Calculated volume per atom and Young's modulus for crystals of space group R-3m

What follows are calculated volume per atom and Young's modulus for 11 crystals of space group R-3m. I did the calculations in ABINIT at the PBEsol level.

| crystal | volume per atom (Å³) | Young's modulus (GPa) |
|---|---|---|
| MgZnSe2 | 19.32 | 88.0 |
| ScGaN2 | 10.30 | 273.1 |
| MgGeO2 | 11.26 | 164.7 |
| ScAlIn2N4 | 11.18 | 295.5 |
| ScAlN2 | 9.72 | 398.5 |
| KAsS2 | 22.43 | 76.9 |
| CdPbSe2 | 25.22 | 65.5 |
| Lu2ZrB6 | 10.55 | 469.6 |
| ScInN2 | 11.86 | 278.1 |
| CaPbF4 | 15.19 | 75.3 |
| Sc4C3 | 15.70 | 109.0 |

As far as I can see, volume per atom tends to drop as Young's modulus rises in this set. An exception I noticed is MgZnSe2: its Young's modulus of 88.0 GPa is above the 75.3 GPa of CaPbF4, but its volume per atom, 19.32 Å³, is larger than the 15.19 Å³ I get for CaPbF4. Going down the group, the volume per atom rises at every step: ScAlN2 9.72 Å³, ScGaN2 10.30 Å³, ScInN2 11.86 Å³.